The table lists net spin moments per atom for 11 crystals that contain chromium, calculated with PBEsol in Quantum ESPRESSO. Mean atomic masses follow from the formulas, not from the calculations.

| crystal | structure | mean atomic mass (u) | net moment per atom (μB) |
|---|---|---|---|
| TiCr3O6 | R3 | 29.98 | 0.2 |
| CrGaO3 | R32 | 33.94 | 0.0 |
| Mn3CrAgO8 | C2/m | 34.82 | 0.0 |
| Cr4AlCuS8 | F-43m | 39.64 | 0.9 |
| TiCrCuS4 | Imma | 41.66 | 0.4 |
| Sr2CrWO6 | Fm-3m | 50.71 | 0.2 |
| YCr5Fe7 | Imm2 | 56.91 | 0.5 |
| TaCrN2 | P3m1 | 65.24 | 0.3 |
| Hf2CrN3 | C2/c | 75.17 | 0.3 |
| LiCrTe2 | P-3m1 | 78.53 | 0.8 |
| Cr3Te2Se | P-6m2 | 81.69 | 2.0 |

The 4 crystals that contain oxygen have a mean net spin moment per atom of 0.1 μB, the others one of 0.7 μB. Mean atomic mass and net spin moment per atom tend to rise together. Hf2CrN3 is an exception: its mean atomic mass is higher than that of Cr4AlCuS8 (75.17 u against 39.64 u), yet its net spin moment per atom is smaller (0.3 μB against 0.9 μB).